Calculated change in volume per atom, maximum gap near the Fermi level and distance to the site's neighbours for selenium-doped crystals

The values of change in volume per atom, maximum gap near the Fermi level and distance to the site's neighbours shown here for 7 selenium-doped crystals were obtained from calculations with LDA, run in CP2K.

```
crystal,crystal structure,defect,change in volume (%),max. gap near the Fermi level (eV),mean distance to neighbours (Å)
ZnS,zinc blende,"Se-doped, cell of 32 atoms",0.989,2.0,2.394
Al4AsP3,Pm,"Se-doped, cell of 32 atoms",0.822,1.6,2.521
Al2AsP,P3m1,"Se-doped, cell of 32 atoms",0.677,1.2,2.515
ZrPCl,P3m1,"Se-doped, +0.8% biaxial strain in the (0001) plane, cell of 27 atoms",-1.087,1.2,2.697
Al5InSb6,Pm,"Se-doped, cell of 24 atoms",-1.091,0.2,2.600
Cs2AgSbBr6,Fm-3m,"Se-doped, cell of 30 atoms",-1.407,0.4,2.530
AlCdBiTe,R3m,"Se-doped, cell of 28 atoms",-1.436,0.2,2.608
```

Of all the entries, Se-doped ZrPCl reaches the largest distance to the site's neighbours and Se-doped ZnS the smallest, with 2.697 Å and 2.394 Å respectively. In most pairs of crystals, the one with the larger distance to the site's neighbours has the smaller change in volume per atom. A departure from this pattern is seen for Se-doped ZrPCl and Se-doped Cs2AgSbBr6. Their distances to the site's neighbours are 2.697 Å and 2.530 Å, so Se-doped ZrPCl has the larger distance to the site's neighbours, but the changes in volume per atom are −1.087 % and −1.407 %, so the change in volume per atom of Se-doped ZrPCl is larger. Although the distance to the site's neighbours of Se-doped Al4AsP3 (2.521 Å) is close to that of Se-doped Cs2AgSbBr6 (2.530 Å), the two differ noticeably in change in volume per atom, with 0.822 % against −1.407 %.